**Calculated maximum zone-centre phonon frequency without LO shift, minimum optical phonon frequency and mean nearest-neighbour distance of crystals of three elements**

My calculations with MACE-MPA-0 in MACE gave the maximum zone-centre phonon frequency without LO shift, minimum optical phonon frequency and mean nearest-neighbour distance of the 11 crystals of three elements shown in the table.

| crystal | structure | max. phonon at Γ, no LO shift (cm⁻¹) | min. optical phonon at Γ (cm⁻¹) | mean nearest-neighbour distance (Å) |
|---|---|---|---|---|
| NbW2Mo3 | Amm2 | 245.92 | 118.97 | 2.73 |
| MoSi4C5 | P3m1 | 836.05 | 99.20 | 1.90 |
| NiCu2Ru | R3m | 233.21 | 84.77 | 2.55 |
| Ni7PtSi8 | Cm | 383.19 | 76.48 | 2.30 |
| LiAg3O2 | R-3m | 751.61 | 58.40 | 1.96 |
| LiInS2 | Pna2_1 | 371.20 | 55.44 | 2.47 |
| GePb5C4 | R3m | 432.17 | 22.63 | 2.35 |
| Hf2Al2O7 | C2/m | 881.04 | -43.19 | 1.82 |
| Sr2PdO3 | Immm | 522.26 | -80.86 | 2.20 |
| Si3SO8 | C2 | 1125.58 | -108.23 | 1.61 |
| Si3CO8 | Fmm2 | 1243.88 | -162.10 | 1.52 |

As far as I can see, the maximum zone-centre phonon frequency without LO shift tends to be lower where the mean nearest-neighbour distance is larger, with some exceptions. For NbW2Mo3 and NiCu2Ru, the relation is reversed. The mean nearest-neighbour distance of NbW2Mo3 is larger (2.73 Å against 2.55 Å), but its maximum zone-centre phonon frequency without LO shift is higher (245.92 cm⁻¹ against 233.21 cm⁻¹). The mean nearest-neighbour distance ranges from 1.52 Å for Si3CO8 to 2.73 Å for NbW2Mo3. In the table, a negative frequency stands for an imaginary one, which means the structure is not stable in this form.